## Crystals of three elements and their computed densities of states near the Fermi level

Here we have 8 crystals of three elements. Their densities of states near the Fermi level were computed with AM05, using SIESTA 5.4.2. The geometries come from an earlier relaxation with PBEsol. The mean atomic mass column is not a result of the calculations but follows from the formula.

| crystal | structure | mean atomic mass (u) | DOS within 0.2 eV of the Fermi level (states/eV per atom) |
|---|---|---|---|
| InPb4Te5 | I4/mmm | 158 | 0.16 |
| TiVSi4 | F222 | 35 | 0.33 |
| LaNi2Ge2 | I4/mmm | 80 | 0.80 |
| TiTa2C3 | I4/mmm | 74 | 0.31 |
| Sc3AlPb | Pm-3m | 74 | 0.46 |
| ScZnNi | Cmcm | 56 | 0.61 |
| Ta2WSi6 | C222 | 79 | 0.29 |
| TaWMo6 | Pm | 118 | 0.54 |

Of all entries, LaNi2Ge2 has the highest density of states near the Fermi level, at 0.80 states/eV per atom, and InPb4Te5 the lowest, at 0.16 states/eV per atom. In this table, the mean atomic mass and the density of states near the Fermi level show no clear relation to each other. LaNi2Ge2 and Ta2WSi6 have nearly the same mean atomic mass (80 u and 79 u), but clearly different densities of states near the Fermi level: 0.80 states/eV per atom against 0.29 states/eV per atom.